# Mean nearest-neighbour distances across crystals of space group Cm

The table lists the mean nearest-neighbour distances of 8 crystals of space group Cm, calculated with PBE in VASP. The mean atomic mass column follows from the formulas and is not an outcome of the calculations.

| crystal | mean atomic mass (u) | mean nearest-neighbour distance (Å) |
|---|---|---|
| Cd4SeS3 | 78.10 | 2.5836 |
| AlGa4As5 | 68.05 | 2.4826 |
| K8Sb5P | 68.04 | 3.2155 |
| AlGa4Sb2P3 | 64.23 | 2.4404 |
| Nb2MoSi4Ge2 | 59.93 | 2.6727 |
| Al2Ga4As3P3 | 54.21 | 2.4095 |
| LuAlO3 | 49.99 | 1.9294 |
| Si4SnC | 40.51 | 2.1437 |

- The largest mean nearest-neighbour distance in the table belongs to K8Sb5P (3.2155 Å). The smallest belongs to LuAlO3 (1.9294 Å).
- The table shows a tendency for mean nearest-neighbour distance and mean atomic mass to increase together: where the mean nearest-neighbour distance is larger, the mean atomic mass is mostly higher.
- The tendency does not hold for K8Sb5P and Cd4SeS3. Although K8Sb5P has a larger mean nearest-neighbour distance (3.2155 Å, against 2.5836 Å for Cd4SeS3), its mean atomic mass of 68.04 u is lower than the 78.10 u of Cd4SeS3.